The table below lists the density, mean nearest-neighbour distance, maximum zone-centre phonon frequency without LO shift and minimum optical phonon frequency of 14 crystals of space group I4/mmm, all calculated with PET-OMat-S in UPET 0.3.1.

```
crystal       density (g/cm³)  mean nearest-neighbour distance (Å)  max. phonon at Γ, no LO shift (cm⁻¹)  min. optical phonon at Γ (cm⁻¹)
BaHfSb2                  7.19                               3.1595                                157.08                              -97
Li2PdI6                  4.47                               2.9607                                209.10                             -162
Nb8Cr                    8.34                               2.7862                                203.42                              100
LaAl4                    3.85                               2.7597                                363.33                              102
HoFe2Sn2                 8.43                               2.7271                                221.86                              -31
KCu2Se2                  4.93                               2.6677                                184.96                               58
ThPt2Si2                12.48                               2.5939                                393.49                               52
BaNi2As2                 6.61                               2.5830                                229.99                              -49
VSi2                     4.59                               2.5711                                392.22                              285
Sr2Ti2Sb2OF2             5.18                               2.4411                                474.13                               68
NiPd2Si6                 5.30                               2.4361                                345.10                               64
ZnIn2F4                  5.02                               2.3017                                369.05                              -63
HfTa2C3                 13.74                               2.2429                                639.59                              135
Ga2InN3                  7.44                               2.1088                                596.97                             -156
```

Where the maximum zone-centre phonon frequency without LO shift is higher, the mean nearest-neighbour distance is usually smaller. The rule does not hold for every pair. ThPt2Si2 has a higher maximum zone-centre phonon frequency without LO shift than NiPd2Si6 (393.49 cm⁻¹ against 345.10 cm⁻¹), yet a larger mean nearest-neighbour distance (2.5939 Å against 2.4361 Å). Across the table, maximum zone-centre phonon frequencies without LO shift run from 157.08 cm⁻¹ for BaHfSb2 to 639.59 cm⁻¹ for HfTa2C3. Imaginary phonon frequencies appear in the table as negative numbers. Any such entry means the structure, as shown, is not stable.